For 11 crystals that contain bismuth, the density, mean nearest-neighbour distance and formation energy were calculated with PBEsol in Quantum ESPRESSO. The values are given below. Mean atomic masses are taken from the formulas, not from the calculations.

| crystal | structure | density (g/cm³) | mean nearest-neighbour distance (Å) | formation energy (eV/atom) | mean atomic mass (u) |
|---|---|---|---|---|---|
| InTlBi2 | P4/mmm | 10.471 | 3.314 | 0.0240 | 184.3 |
| BaSrHf2Au4Bi4 | R3m | 10.854 | 2.896 | −0.3761 | 183.8 |
| BiSb | R3m | 8.544 | 3.008 | −0.0118 | 165.4 |
| CaBi2 | Cmcm | 8.493 | 3.252 | −0.5941 | 152.7 |
| ZrCoBi | half-Heusler | 10.282 | 2.661 | −0.4850 | 119.7 |
| GeBiSbSe4 | I-4m2 | 6.568 | 2.807 | −0.1974 | 102.8 |
| Ba2TaBiO6 | R-3 | 8.124 | 2.164 | −2.6119 | 76.1 |
| Ba2YBiO6 | P4/mmm | 6.995 | 2.288 | −2.4353 | 66.9 |
| Sr2TaBiO6 | R-3 | 7.510 | 2.118 | −2.6141 | 66.1 |
| ScAlBi2O6 | P4/mmm | 8.247 | 2.060 | −2.0968 | 58.6 |
| AlBiO3 | R3c | 8.606 | 1.977 | −2.1658 | 56.8 |

Where the mean atomic mass is higher, the formation energy is mostly higher too. Ba2TaBiO6 and ScAlBi2O6 run against this. Ba2TaBiO6 has the higher mean atomic mass (76.1 u against 58.6 u), but its formation energy, −2.6119 eV/atom, is lower than the −2.0968 eV/atom of ScAlBi2O6. CaBi2 and GeBiSbSe4 likewise depart from the tendency. The mean atomic mass of CaBi2 is higher (152.7 u against 102.8 u), but its formation energy, at −0.5941 eV/atom, is lower than the −0.1974 eV/atom of GeBiSbSe4. Averaged over the 5 crystals that contain oxygen, the formation energy is −2.3848 eV/atom. Over the remaining crystals it is −0.2734 eV/atom.